Table of gap between filled and empty levels and maximum atomic spin moment for point defects in crystals that contain gallium

Below are calculated gap between filled and empty levels and maximum atomic spin moment for 7 point defects in crystals that contain gallium. Method: rSCAN, program: GPAW 26.7.0. These runs start from structures that PBEsol had already relaxed.

| crystal | crystal structure | defect | gap between filled and empty levels (eV) | max. spin moment of an atom (μB) |
|---|---|---|---|---|
| ScAlGa2O6 | R3 | 16.7% N | 1.1 | 0.29 |
| Al2GaN3 | P3m1 | Al vacancy (site 2 of 2), cell of 23 atoms | 0.4 | 0.27 |
| GaN | wurtzite | Ga vacancy, cell of 35 atoms | 0.3 | 0.27 |
| Ga3In2As4P | R3m | As-on-In antisite (next to 1 As and 3 P), cell of 30 atoms | 0.1 | 0.00 |
| GaCuS2 | I-42d | H interstitial, cell of 33 atoms | 0.1 | 0.20 |
| GaAlP2 | P3m1 | Al vacancy (site 2 of 3), cell of 35 atoms | 0.0 | 0.22 |
| AlGa2P3 | P3m1 | Al vacancy (site 1 of 2), cell of 35 atoms | 0.0 | 0.21 |

The maximum atomic spin moment runs from 0.00 μB for the As-on-In antisite in Ga3In2As4P up to 0.29 μB for ScAlGa2O6 with 16.7% N. Crystals with a larger gap between filled and empty levels mostly have a larger maximum atomic spin moment as well, though not in every case. The As-on-In antisite in Ga3In2As4P and the Al vacancy in GaAlP2 go against this. The As-on-In antisite in Ga3In2As4P has the larger gap between filled and empty levels of the two (0.1 eV against 0.0 eV), yet its maximum atomic spin moment is smaller: 0.00 μB against 0.22 μB.